## Films that contain palladium: work function and density of states near the Fermi level

Here 11 films that contain palladium are set side by side by their work function and density of states near the Fermi level. Every value was computed with r2SCAN using the unnamed code.

```
crystal	crystal structure	film	work function (eV)	DOS within 0.2 eV of the Fermi level (states/eV per atom)
AuPd(110)	P4/mmm	6.0 Å	5.343	1.00
InAu2Pd6Sb3(100)	–	8 Å, Au at the surface	5.023	0.46
NiPdSi2(010)	Pmn2_1	10.7 Å	4.790	0.30
TiPdSi2(010)	Pmc2_1	14.3 Å	4.709	0.53
Cu4Pd(010)	I4/m	7.3 Å	4.572	0.31
Ag3Pd(100)	I4/mmm	10.3 Å	4.449	0.26
V4Pd5(001)	I4/mmm	3.7 Å	4.428	1.11
ScPd7As2(100)	I4/mmm	6.0 Å	4.370	0.47
NiPdSiGe(010)	Pmc2_1	17.8 Å	4.247	0.39
MgZnPd2(101)	–	9 Å, Mg at the surface	4.157	0.31
ThPd(001)	Pnma	14.5 Å	3.019	0.89
```

Knowing the work function of a crystal here says little about its density of states near the Fermi level, as the two do not follow each other in any clear way. At one end of the range stands AuPd(110), whose work function of 5.343 eV is the largest here. At the other end is ThPd(001), with 3.019 eV.